Here we collect 15 films that contain gold. For each one the table gives the surface energy and mean nearest-neighbour distance, calculated with EAM using LAMMPS.

```
crystal         crystal structure    film  surface energy (J/m²)  mean nearest-neighbour distance (Å)
TiAu4(101)                   I4/m   6.7 Å                   1.17                                 2.73
AgAu2Pd(11-20)              P-6m2   4.3 Å                   1.30                                 2.67
Cu3Au2(001)                  C2/m   5.6 Å                   1.49                                 2.53
NiAu(10-10)                  R-3m   4.1 Å                   1.35                                 2.55
Cu3Au(111)             Cu3Au type  11.0 Å                   1.32                                 2.59
AlAu4(10-11)                 R-3m  10.3 Å                   1.07                                 2.77
NiAu2Pd(110)               P4/mmm   8.3 Å                   1.32                                 2.64
Ag8Au(110)                 I4/mmm  18.2 Å                   0.91                                 2.85
AgAu(010)                    Pmmn   6.1 Å                   1.02                                 2.79
AuPt3(001)                   C2/c   4.6 Å                   1.05                                 2.70
AuPd(110)                  P4/mmm  12.0 Å                   1.32                                 2.77
AuPd2(001)                   Cmcm   9.9 Å                   1.42                                 2.74
CuAu2(0001)                 P-3m1  13.3 Å                   1.19                                 2.62
AgAuPt2(010)                 C2/m   5.6 Å                   1.72                                 2.63
Fe2CoAu(110)                 Pmmm   4.3 Å                   1.45                                 2.51
```

The highest surface energy in the table belongs to AgAuPt2(010) (1.72 J/m²). The lowest surface energy belongs to Ag8Au(110) (0.91 J/m²). On the whole, a larger mean nearest-neighbour distance goes with a lower surface energy in this table. Expect some exceptions.

An example that breaks the pattern: AuPd2(001) (mean nearest-neighbour distance 2.74 Å, surface energy 1.42 J/m²) and CuAu2(0001) (mean nearest-neighbour distance 2.62 Å, surface energy 1.19 J/m²). Although the mean nearest-neighbour distance of AuPd2(001) is larger, its surface energy is higher. CuAu2(0001) and AgAuPt2(010) have nearly the same mean nearest-neighbour distance (2.62 Å and 2.63 Å), but their surface energy differs clearly: 1.19 J/m² against 1.72 J/m².